The following table gives the density of states near the Fermi level and work function for 10 films that contain aluminium. These values come from HISS calculations carried out in the unnamed plane-wave code. Structural relaxation had been carried out with r2SCAN before the present calculations.

| crystal | crystal structure | film | DOS within 0.2 eV of the Fermi level (states/eV per atom) | work function (eV) |
|---|---|---|---|---|
| AlB2(10-11) | P6/mmm | 6.1 Å | 0.18 | 4.532 |
| NbAl5Ni2(100) | I4/mmm | 7.9 Å | 0.26 | 4.420 |
| AlGa8Ni6(10-11) | R-3 | 11.1 Å | 0.31 | 4.636 |
| TiAl5Ru6(010) | Cmmm | 6.3 Å | 0.33 | 4.824 |
| Zn2Al7(10-10) | P-31m | 12.7 Å | 0.34 | 4.158 |
| Al3Ru4Mo(100) | I4/mmm | 6.4 Å | 0.40 | 4.799 |
| Ti5AlSb2(101) | I4/mcm | 11.5 Å | 0.45 | 3.818 |
| Ta6Al7(10-11) | R-3m | 13.1 Å | 0.47 | 4.009 |
| TiAlCu2(110) | Heusler | 4.2 Å | 0.65 | 4.182 |
| Sr2AlO4(001) | I4/mmm | 6.2 Å | 0.72 | 5.129 |

Ordering the crystals by density of states near the Fermi level does not produce a recognizable trend in the work function. The largest work function in the set belongs to Sr2AlO4(001), at 5.129 eV, while Ti5AlSb2(101) has the smallest work function, at 3.818 eV.